## Calculated distance to the site's neighbours, change in volume per atom and substitution energy for point defects in crystals that contain selenium

Values of distance to the site's neighbours, change in volume per atom and substitution energy for 7 point defects in crystals that contain selenium are given below. They were computed with VASP using r2SCAN+D3(BJ).

| crystal | crystal structure | defect | mean distance to neighbours (Å) | change in volume (%) | substitution energy (eV) |
|---|---|---|---|---|---|
| PtSnSe2S2 | P3m1 | P-doped, cell of 36 atoms | 2.320 | −1.004 | 0.80 |
| WMoSeS3 | Cm | Fe-doped, cell of 24 atoms | 2.366 | −0.247 | 3.14 |
| WMoSe4 | P-6m2 | Ta-doped, cell of 24 atoms | 2.559 | 0.591 | −0.82 |
| ZrSe2 | CdI2 type | V-doped, cell of 27 atoms | 2.575 | −2.681 | 2.93 |
| Se | P3_121 | Br-doped, cell of 27 atoms | 2.638 | −0.031 | 0.68 |
| HfPtSe2S2 | Pm | Br-doped, cell of 24 atoms | 2.846 | 0.757 | −0.31 |
| HfPtSe4 | P-3m1 | La-doped, cell of 24 atoms | 2.907 | 6.074 | −2.22 |

- Crystals with a larger change in volume per atom tend to have a lower substitution energy.
- Fe-doped WMoSeS3 and P-doped PtSnSe2S2 do not follow this tendency. The change in volume per atom of Fe-doped WMoSeS3 is larger (−0.247 % vs. −1.004 %), yet its substitution energy is higher than that of P-doped PtSnSe2S2 (3.14 eV vs. 0.80 eV).
- Crystals that contain platinum (3 entries) have a mean substitution energy of −0.58 eV, the others one of 1.48 eV.

Each defect is neutral, and its energy is computed for atoms exchanged with the pure elements.